## Computed band gap, volume per atom and density for crystals of space group Pmm2 that contain phosphorus

With r2SCAN in the unnamed plane-wave code, the band gap, volume per atom and density were calculated for 7 crystals of space group Pmm2 that contain phosphorus, and the table collects the results. No calculation is needed for the mean atomic mass, which follows from the formula.

```
crystal,band gap (eV),volume per atom (Å³),density (g/cm³),mean atomic mass (u)
TaNb3P4,0.00,15.957,7.591,73
AlGa3SbAsP2,0.87,22.879,4.489,62
Al2In2AsP3,1.71,23.564,3.977,56
Al2In2As3P,1.40,24.825,4.510,67
AlGa3Bi3P,0.00,28.726,6.460,112
SrHgPBr,0.97,30.879,5.365,100
In3Sb2P,0.00,31.828,5.382,103
```

As a tendency, crystals whose band gap is larger have a lower density. The tendency does not hold for Al2In2As3P and AlGa3SbAsP2: the band gap of Al2In2As3P is larger (1.40 eV against 0.87 eV), but its density, 4.510 g/cm³, is higher than that of AlGa3SbAsP2, 4.489 g/cm³. A mean band gap of 1.33 eV holds for the 3 crystals that contain arsenic, and one of 0.24 eV for the others.